### Table of mean nearest-neighbour distance, maximum zone-centre phonon frequency without LO shift and elastic constant C44 for crystals that contain gallium

The table covers 9 crystals that contain gallium. Its columns give the mean nearest-neighbour distance, maximum zone-centre phonon frequency without LO shift and elastic constant C44. Every value comes from a calculation with PBEsol in VASP 6.6.1.

| crystal | structure | mean nearest-neighbour distance (Å) | max. phonon at Γ, no LO shift (cm⁻¹) | C44 (GPa) |
|---|---|---|---|---|
| ScAlGaN3 | I4mm | 2.0295 | 712 | 194.93 |
| Sc3GaN4 | P4/mmm | 2.1699 | 679 | 157.78 |
| GaInO3 | R-3 | 1.9882 | 634 | 67.85 |
| Ga2CdS4 | spinel | 2.4641 | 391 | 48.53 |
| AlGa3SbAs3 | P3m1 | 2.4830 | 363 | 28.86 |
| GaNi3 | Cu3Au type | 2.4954 | 285 | 128.52 |
| TiGaCu2 | Heusler | 2.5720 | 249 | 100.62 |
| GaAs | Pa-3 | 2.4263 | 249 | 45.63 |
| Ga2HgTe4 | I-4 | 2.6610 | 216 | 25.39 |

In elastic constant C44, ScAlGaN3 leads the table with 194.93 GPa. Ga2HgTe4 comes last with 25.39 GPa. Crystals with a higher maximum zone-centre phonon frequency without LO shift mostly have a higher elastic constant C44 as well.

AlGa3SbAs3 and TiGaCu2 break the tendency. With 363 cm⁻¹, the maximum zone-centre phonon frequency without LO shift of AlGa3SbAs3 is higher than the 249 cm⁻¹ of TiGaCu2. Its elastic constant C44, 28.86 GPa, is lower than the 100.62 GPa of TiGaCu2. The tendency fails for GaInO3 and GaNi3 too. With 634 cm⁻¹ against 285 cm⁻¹, GaInO3 has the higher maximum zone-centre phonon frequency without LO shift. Its elastic constant C44, 67.85 GPa, is lower than the 128.52 GPa found for GaNi3.